# Computed mean nearest-neighbour distance, density and formation energy for crystals that contain platinum

For 13 crystals that contain platinum, I ran PBEsol calculations in VASP and collected the mean nearest-neighbour distance, density and formation energy in the table below. The mean atomic mass is given by the composition, so it does not come out of the calculations.

| crystal | structure | mean nearest-neighbour distance (Å) | density (g/cm³) | mean atomic mass (u) | formation energy (eV/atom) |
|---|---|---|---|---|---|
| PtIr7 | Fmm2 | 2.70 | 22.4 | 192.6 | 0.1190 |
| InCdPtPb | F-43m | 3.03 | 12.2 | 157.4 | 0.0545 |
| Fe3Co3Ni3Pd2Pt | Pm | 2.47 | 10.9 | 77.4 | 0.0026 |
| Co2NiPt | Pmmm | 2.43 | 13.2 | 92.9 | −0.0300 |
| Ni2CuPt12 | I4/m | 2.68 | 19.6 | 168.1 | −0.0437 |
| NiPt2 | I4/mmm | 2.59 | 18.3 | 149.6 | −0.0656 |
| MnFe2Co5Pt4 | Pmmm | 2.54 | 13.9 | 103.5 | −0.0974 |
| TaPt2SnTe8 | P2/m | 2.75 | 8.8 | 142.6 | −0.2287 |
| Pt4SiPb3 | Pm | 2.57 | 14.8 | 178.8 | −0.2535 |
| PtSn3Se8 | R-3m | 2.60 | 6.4 | 98.6 | −0.3662 |
| CoNiPtSi3 | Pmm2 | 2.32 | 8.2 | 66.2 | −0.4178 |
| Al3NiPtRh | P3m1 | 2.53 | 9.2 | 72.9 | −0.8873 |
| Lu3YPt4Sb4 | P-43m | 2.79 | 11.5 | 156.8 | −1.1917 |

The extremes of the density are PtIr7 at 22.4 g/cm³ and PtSn3Se8 at 6.4 g/cm³. There is a tendency for the mean atomic mass to be higher where the density is higher. Compare Co2NiPt with TaPt2SnTe8: at 13.2 g/cm³ against 8.8 g/cm³, the density of Co2NiPt is higher, while its mean atomic mass of 92.9 u is lower than the 142.6 u of TaPt2SnTe8. Although the atoms in TaPt2SnTe8 are heavier, TaPt2SnTe8 has the lower density because they take up more room, 26.83 Å³ per atom compared with 11.72 Å³ for Co2NiPt. Since density is mean atomic mass over volume per atom, that accounts for it fully. The same happens with MnFe2Co5Pt4 and Lu3YPt4Sb4. Although MnFe2Co5Pt4 has the higher density, 13.9 g/cm³ against 11.5 g/cm³, its mean atomic mass of 103.5 u is lower than that of Lu3YPt4Sb4, which is 156.8 u. Density is mean atomic mass divided by volume per atom. For Lu3YPt4Sb4 the mean atomic mass is higher than for MnFe2Co5Pt4, but the volume per atom is 22.60 Å³ against 12.37 Å³, and that is enough to make Lu3YPt4Sb4 the less dense crystal.